**Computed density of states near the Fermi level, Debye temperature and shear modulus across crystals that contain phosphorus**

So far, 7 crystals that contain phosphorus have been calculated with HSE06 in the unnamed code, and their density of states near the Fermi level, Debye temperature and shear modulus are listed in the table.

```
crystal            DOS within 0.2 eV of the Fermi level (states/eV per atom)  elastic Debye temperature (K)  shear modulus (GPa)
GaNi5P (P4/mmm)                                                         0.10                          513.4                  100
Sr2NiCuP2 (P-6m2)                                                       0.18                          358.0                   43
MoP2 (C2/m)                                                             0.13                          642.9                  137
GaRh5P (P4/mmm)                                                         0.41                          421.5                   97
Y2TaP3O (Immm)                                                          0.04                          394.1                   58
MoP2 (Cmc2_1)                                                           0.12                          667.3                  148
GaPd5P (P4/mmm)                                                         0.10                          356.3                   70
```

The highest density of states near the Fermi level in the table belongs to GaRh5P, at 0.41 states/eV per atom, and the lowest to Y2TaP3O, at 0.04 states/eV per atom. Across these crystals, Debye temperature does not follow density of states near the Fermi level in any obvious way.